Values: density of states near the Fermi level and outward shift of the neighbours of 6 platinum vacancies, obtained from PBEsol calculations run in the unnamed code.

| crystal | crystal structure | defect | DOS within 0.4 eV of the Fermi level (states/eV per atom) | mean outward shift of neighbours (Å) |
|---|---|---|---|---|
| PdPt7Si7Ge | Pm | Pt vacancy (site 5 of 7), cell of 31 atoms | 0.251 | −0.12 |
| Sc4GaPt3 | R-3m | Pt vacancy (8-fold site), cell of 31 atoms | 0.659 | −0.03 |
| HfPtSi2 | Pmn2_1 | Pt vacancy, cell of 31 atoms | 0.352 | −0.05 |
| Ti2VPt | Heusler | Pt vacancy, cell of 31 atoms | 1.032 | −0.15 |
| LiZnPt6 | P4/mmm | Pt vacancy (next to 2 Li, 8 Pt and 2 Zn), cell of 31 atoms | 0.700 | −0.04 |
| Pt5Rh3 | I4/mmm | Pt vacancy (next to 8 Pt and 4 Rh), −0.5% biaxial strain in the (001) plane, cell of 31 atoms | 1.519 | −0.06 |

Here density of states near the Fermi level and outward shift of the neighbours vary without a clear connection. At the extremes of outward shift of the neighbours stand the Pt vacancy in Sc4GaPt3 with −0.03 Å and the Pt vacancy in Ti2VPt with −0.15 Å.